We report calculated density of states near the Fermi level, elastic constant C33 and lattice parameter a for 9 crystals of space group P4/mmm that contain carbon. Calculations used PBE in CP2K.

| crystal | DOS within 0.2 eV of the Fermi level (states/eV per atom) | C33 (GPa) | a (Å) |
|---|---|---|---|
| ZrSiCN | 0.163 | 312.99 | 3.075 |
| HfTaC2 | 0.265 | 628.10 | 3.216 |
| TaMoC2 | 0.465 | 687.86 | 3.119 |
| TiTaC2 | 0.300 | 653.37 | 3.116 |
| Hf2SiC | 0.155 | 349.28 | 3.543 |
| ZrTiC2 | 0.157 | 479.31 | 3.225 |
| ZrTaC2 | 0.284 | 626.07 | 3.233 |
| NbAlC2 | 0.238 | 412.87 | 3.097 |
| ZrHfCN | 0.233 | 538.17 | 3.273 |

The elastic constant C33 of TaMoC2, 687.86 GPa, is the maximum of the set. The minimum, 312.99 GPa, belongs to ZrSiCN. Crystals with a higher elastic constant C33 tend to have a higher density of states near the Fermi level.

HfTaC2 deviates from this trend: its elastic constant C33 (628.10 GPa) exceeds that of ZrTaC2 (626.07 GPa), yet its density of states near the Fermi level (0.265 states/eV per atom) is lower than that of ZrTaC2 (0.284 states/eV per atom). Crystals that contain tantalum (4 in total) show a mean elastic constant C33 of 648.85 GPa, compared with 418.52 GPa for the others. The homologous series TiTaC2 653.37 GPa, ZrTaC2 626.07 GPa, HfTaC2 628.10 GPa shows no uniform trend in elastic constant C33.